This table holds distance to the site's neighbours and change in volume per atom for 20 point defects in crystals that contain tin. The values come from PET-OMat-S calculations run in UPET 0.3.1.

| crystal | crystal structure | defect | mean distance to neighbours (Å) | change in volume (%) |
|---|---|---|---|---|
| Si2GeSn3N8 | C2 | In-doped, cell of 28 atoms | 2.12 | 4.420 |
| SnPb4Te2S3 | Fmm2 | Sb-doped, cell of 30 atoms | 3.12 | 1.524 |
| Ge5Sn7 | Pmm2 | 10% As | 2.69 | 0.647 |
| SiGe2Sn | P3m1 | Ga-doped, cell of 32 atoms | 2.49 | 0.389 |
| Ba2TiSnO6 | Fm-3m | Sc-doped, cell of 40 atoms | 2.14 | 0.098 |
| LiSn2SbO6 | R3 | Nb-doped, cell of 30 atoms | 2.05 | 0.018 |
| Ge3Sn | P3m1 | Ga-doped, cell of 36 atoms | 2.53 | -0.128 |
| Si6Ge5Sn | P3m1 | P-doped, cell of 36 atoms | 2.49 | -0.257 |
| CuAuSn2 | P3m1 | 16.7% In | 2.79 | -0.522 |
| Si7SnC8 | R3m | 4.17% N | 2.02 | -0.642 |
| Sn2TeSe | R-3m | S-doped, cell of 28 atoms | 2.98 | -0.689 |
| SiGe3Sn4 | P3m1 | Ag-doped, cell of 32 atoms | 2.57 | -0.835 |
| Si7Ge2SnC6 | Pm | Fe-doped, cell of 32 atoms | 2.01 | -0.918 |
| SnPb3Se4 | R-3m | Ga-doped, cell of 32 atoms | 3.05 | -1.276 |
| Si4Ge5Sn3 | P3m1 | 11.1% Al | 2.47 | -1.378 |
| Cu5AuSn2 | Amm2 | 25% As | 2.81 | -1.641 |
| AuSn | NiAs type | Ir-doped, cell of 32 atoms | 2.78 | -1.663 |
| Fe3Sn | Fm-3m | As-doped, cell of 32 atoms | 2.44 | -1.708 |
| SiGeSn | P3m1 | 12.5% B | 2.21 | -3.581 |
| Si3Ge5Sn2 | R3m | 20% C | 2.30 | -10.171 |

Sb-doped SnPb4Te2S3 tops the table in distance to the site's neighbours with 3.12 Å, while Fe-doped Si7Ge2SnC6 comes last with 2.01 Å. The distances to the site's neighbours do not follow the changes in volume per atom in any recognisable pattern. A mean distance to the site's neighbours of 2.30 Å holds for the 9 crystals that contain silicon, compared with 2.67 Å for the others.